### Volume per atom and band gap of crystals of space group Amm2 that contain oxygen

This table covers volume per atom and band gap for 13 crystals of space group Amm2 that contain oxygen. The numbers come from calculations. They were run in VASP 6.6.1 with PBE. The mean atomic mass is known from the formula alone. The calculations do not produce it.

| crystal | mean atomic mass (u) | volume per atom (Å³) | band gap (eV) |
|---|---|---|---|
| NbFePb2O6 | 65.9 | 13.375 | 0.0 |
| MgCd2PbO4 | 65.0 | 17.517 | 1.0 |
| Sr2ZrPbO6 | 57.0 | 15.264 | 0.7 |
| MgCd2SnO4 | 54.0 | 15.795 | 0.9 |
| KTaO3 | 53.6 | 13.100 | 2.2 |
| RbLaZr2O6 | 50.3 | 14.679 | 3.2 |
| MgCd2GeO4 | 48.2 | 14.555 | 0.3 |
| Sr2ZrSnO6 | 48.1 | 14.236 | 2.4 |
| Sc2TaNbN4O2 | 45.2 | 16.547 | 1.3 |
| KScNb2O6 | 36.6 | 13.196 | 0.0 |
| ZrSiGe2O6 | 36.1 | 13.190 | 2.7 |
| MoTeSO9 | 33.3 | 18.886 | 0.2 |
| Mn2SeSO8 | 29.1 | 13.171 | 0.8 |

Among these crystals, MoTeSO9 has the largest volume per atom. KTaO3 has the smallest one. There is no clear trend between the mean atomic mass and the volume per atom. High and low values are mixed. One element moves down its group in MgCd2GeO4 14.555 Å³, MgCd2SnO4 15.795 Å³, MgCd2PbO4 17.517 Å³. Each step raises the volume per atom.